**Computed shear modulus and maximum zone-centre phonon frequency without LO shift for a set of crystals that contain boron**

Each of the 18 crystals that contain boron in this table has its shear modulus and maximum zone-centre phonon frequency without LO shift from a PET-OMAD-S calculation run in UPET 0.3.1.

\begin{tabular}{lrr}
\hline
crystal & shear modulus (GPa) & max. phonon at Γ, no LO shift (cm⁻¹) \\
\hline
V6BC3 (Amm2) & 200 & 724.6 \\
TaB2 (P6/mmm) & 182 & 777.3 \\
TiB (Pnma) & 163 & 755.9 \\
B6Sb (R-3m) & 125 & 962.6 \\
GaB4P5 (Cm) & 102 & 756.7 \\
YSc2BN4 (I4/mmm) & 76 & 877.1 \\
Sc6InB2Sb (P4/mmm) & 66 & 536.2 \\
GaB2P3 (P3m1) & 62 & 745.7 \\
Ga2BP3 (P3m1) & 57 & 710.1 \\
Ga3BSbP3 (Pmm2) & 46 & 576.5 \\
Ga3B3Sb4As2 (Cm) & 44 & 577.1 \\
BAsO4 (I-4) & 44 & 917.1 \\
In2BAsP2 (Imm2) & 42 & 697.4 \\
In2BP3 (I-4m2) & 37 & 597.2 \\
Al3InBAs5 (R3m) & 35 & 615.2 \\
GaCu2BTe4 (I-4) & 30 & 495.6 \\
GaIn4BAs6 (Cm) & 29 & 524.5 \\
InBSb2 (P-4m2) & 27 & 489.6 \\
\hline
\end{tabular}

The highest shear modulus in the table belongs to V6BC3, at 200 GPa, and the lowest shear modulus to InBSb2, at 27 GPa. Crystals with a higher shear modulus tend to have a higher maximum zone-centre phonon frequency without LO shift as well.

The rule does not hold for every pair. V6BC3 has a higher shear modulus than BAsO4 (200 GPa against 44 GPa), yet a lower maximum zone-centre phonon frequency without LO shift (724.6 cm⁻¹ against 917.1 cm⁻¹). Sc6InB2Sb and In2BAsP2 break the pattern as well. At 66 GPa, Sc6InB2Sb has the higher shear modulus of the two, compared with 42 GPa for In2BAsP2, and its maximum zone-centre phonon frequency without LO shift is nevertheless lower, at 536.2 cm⁻¹ against 697.4 cm⁻¹. Those that contain indium, 6 in all, reach a mean shear modulus of 39 GPa, while the remaining crystals average 94 GPa.